### Table of outward shift of the neighbours, maximum gap near the Fermi level and maximum shift of a host atom for point defects in crystals that contain selenium

Table below has 10 point defects in crystals that contain selenium. Columns: outward shift of the neighbours, maximum gap near the Fermi level and maximum shift of a host atom. All values calculated with r2SCAN+D3(BJ) in the unnamed code.

```json
[
  {"crystal": "Se", "crystal structure": "P3_121", "defect": "Se vacancy, cell of 26 atoms", "mean outward shift of neighbours (Å)": -0.34, "max. gap near the Fermi level (eV)": 0.44, "max. shift of a host atom (Å)": 0.415},
  {"crystal": "BiSb3Te5Se", "crystal structure": "R3m", "defect": "Sb-on-Te antisite (site 3 of 5), cell of 30 atoms", "mean outward shift of neighbours (Å)": -0.09, "max. gap near the Fermi level (eV)": 0.52, "max. shift of a host atom (Å)": 0.178},
  {"crystal": "Zn2Cd2SeS3", "crystal structure": "R3m", "defect": "S-on-Se antisite, cell of 32 atoms", "mean outward shift of neighbours (Å)": -0.08, "max. gap near the Fermi level (eV)": 1.70, "max. shift of a host atom (Å)": 0.079},
  {"crystal": "Mo4Se5S3", "crystal structure": "Cm", "defect": "Se vacancy (site 5 of 5), cell of 23 atoms", "mean outward shift of neighbours (Å)": -0.05, "max. gap near the Fermi level (eV)": 0.21, "max. shift of a host atom (Å)": 0.065},
  {"crystal": "Zr3Se4S2", "crystal structure": "P-3m1", "defect": "Se-on-Zr antisite (next to 6 Se), cell of 36 atoms", "mean outward shift of neighbours (Å)": -0.04, "max. gap near the Fermi level (eV)": 0.74, "max. shift of a host atom (Å)": 0.044},
  {"crystal": "HfSn2SeS5", "crystal structure": "P3m1", "defect": "S-on-Se antisite, cell of 36 atoms", "mean outward shift of neighbours (Å)": -0.02, "max. gap near the Fermi level (eV)": 1.25, "max. shift of a host atom (Å)": 0.027},
  {"crystal": "Bi4Te3Se3", "crystal structure": "R3m", "defect": "Te-on-Bi antisite (site 3 of 4), cell of 30 atoms", "mean outward shift of neighbours (Å)": -0.01, "max. gap near the Fermi level (eV)": 0.44, "max. shift of a host atom (Å)": 0.189},
  {"crystal": "Zr2TiSe4S2", "crystal structure": "P3m1", "defect": "Se vacancy (site 1 of 4), cell of 35 atoms", "mean outward shift of neighbours (Å)": 0.02, "max. gap near the Fermi level (eV)": 0.31, "max. shift of a host atom (Å)": 0.022},
  {"crystal": "W2MoSeS5", "crystal structure": "–", "defect": "W vacancy (next to 5 S and 1 Se), sheet, cell of 26 atoms", "mean outward shift of neighbours (Å)": 0.02, "max. gap near the Fermi level (eV)": 0.64, "max. shift of a host atom (Å)": 0.251},
  {"crystal": "In8TeSe6S", "crystal structure": "P3m1", "defect": "Te-on-In antisite (site 2 of 8), cell of 48 atoms", "mean outward shift of neighbours (Å)": 0.21, "max. gap near the Fermi level (eV)": 0.81, "max. shift of a host atom (Å)": 0.380}
]
```

Maximum shift of a host atom runs from 0.022 Å for the Se vacancy in Zr2TiSe4S2 up to 0.415 Å for the Se vacancy in Se. Maximum shift of a host atom and outward shift of the neighbours do not follow each other here in any clear way. The 7 crystals that contain sulfur average 0.124 Å in maximum shift of a host atom. The others average 0.261 Å.